# Calculated density of states near the Fermi level and maximum atomic spin moment of point defects in crystals that contain tellurium

This table holds density of states near the Fermi level and maximum atomic spin moment of 6 point defects in crystals that contain tellurium, all worked out by calculation in VASP with LDA. The structures used here were relaxed in advance at the PBE+D3(BJ) level.

| crystal | crystal structure | defect | DOS within 0.4 eV of the Fermi level (states/eV per atom) | max. spin moment of an atom (μB) |
|---|---|---|---|---|
| V2TeSeS2 | P3m1 | 25% In | 0.7 | 0.58 |
| VMoTe2S2 | P3m1 | Te vacancy (next to 3 Mo), cell of 23 atoms | 0.5 | 0.58 |
| VWTe2S2 | P3m1 | 12.5% Br | 0.5 | 0.33 |
| TiWTe2S2 | P-6m2 | 12.5% Cl | 0.5 | 0.00 |
| VMoTeS3 | P3m1 | Cr-doped, cell of 24 atoms | 0.5 | 0.07 |
| HfTe2 | CdI2 type | V-doped, cell of 27 atoms | 0.4 | 0.00 |

The tendency is for the density of states near the Fermi level to be higher in crystals whose maximum atomic spin moment is larger.